# Crystals of space group R3 that contain sulfur: lattice parameter a and density

The table covers 19 crystals of space group R3 that contain sulfur. Its columns give the lattice parameter a and density, computed with SevenNet-l3i5 in SevenNet. Bear in mind that the mean atomic mass is not a computed value. The formula fixes it.

```
crystal     a (Å)  density (g/cm³)  mean atomic mass (u)
Hg6Se5S     7.624            7.462                 135.9
CoNi2SO6    4.996            5.209                  30.4
Al2Hg3S6    7.105            5.017                  77.1
FeCo2NiS6   5.788            4.980                  42.5
Zn6Se5S     6.959            4.902                  68.3
Cr4Se3S3    6.156            4.771                  54.1
AlGaIn2S6   6.384            4.202                  51.9
Li2TaNbS6   6.265            4.099                  48.0
AlGa2InS6   6.300            4.041                  47.4
Li2Nb2S3O3  5.723            3.747                  34.4
Al2GaInS6   6.268            3.736                  43.1
Na2Sb2S3O3  5.519            3.720                  43.4
Na2Nb2S3O3  6.013            3.700                  37.6
MgTiSb2S6   6.630            3.699                  50.8
Mg2GeSnS6   6.388            3.509                  43.2
Li2NbSbS6   6.341            3.469                  42.1
LiTi2SbS6   6.262            3.451                  41.7
Zn3Al2S6    6.629            3.132                  40.2
Li2NbVS6    6.153            3.123                  35.0
```

Of all the crystals here, Hg6Se5S has the largest lattice parameter a: 7.624 Å. At the other end sits CoNi2SO6, with 4.996 Å. Here lattice parameter a and mean atomic mass mostly rise together. A larger lattice parameter a usually comes with a higher mean atomic mass. Zn3Al2S6 is an exception. Its lattice parameter a is larger than that of Cr4Se3S3 (6.629 Å against 6.156 Å). Yet its mean atomic mass is lower: 40.2 u against 54.1 u. For the 4 crystals that contain oxygen, the lattice parameter a averages 5.563 Å. For all the others it averages 6.483 Å.